This table contains 12 point defects in crystals that contain aluminium and their change in volume per atom, maximum atomic spin moment and density of states near the Fermi level, each calculated with PBEsol in the unnamed plane-wave code.

| crystal | crystal structure | defect | change in volume (%) | max. spin moment of an atom (μB) | DOS within 0.4 eV of the Fermi level (states/eV per atom) |
|---|---|---|---|---|---|
| Mn2AlB2 | Cmmm | Mo-doped, cell of 25 atoms | 2.972 | 0.475 | 0.578 |
| AlFe | CsCl type | Cd-doped, cell of 32 atoms | 1.788 | 0.870 | 1.154 |
| TiAlCo2 | Heusler | Sn-doped, cell of 32 atoms | 1.777 | 0.729 | 0.569 |
| AlFeCo2 | Heusler | Cd-doped, cell of 32 atoms | 1.450 | 2.759 | 0.454 |
| Al6Co3NiRu2 | Pmmm | Ga-doped, cell of 24 atoms | 0.119 | 0.167 | 0.476 |
| AlPt | P2_13 | Mn-doped, cell of 32 atoms | 0.064 | 3.226 | 0.240 |
| Al4CoCu2Ir | Cmm2 | Fe-doped, cell of 32 atoms | −0.005 | 1.738 | 0.244 |
| MnAl | P4/mmm | 10% Ga | −0.066 | 2.307 | 0.587 |
| V3Al2WC2 | P3m1 | Mn-doped, cell of 32 atoms | −0.635 | 0.635 | 0.599 |
| Al3Fe5 | Im-3m | Si-doped, cell of 32 atoms | −0.758 | 2.173 | 0.979 |
| Al6Cu5Ir | Pmmm | Fe-doped, cell of 24 atoms | −1.042 | 0.299 | 0.298 |
| TaAlCo2 | Heusler | V-doped, cell of 32 atoms | −1.162 | 0.983 | 0.576 |

The maximum atomic spin moment and the density of states near the Fermi level show no clear relation in this table.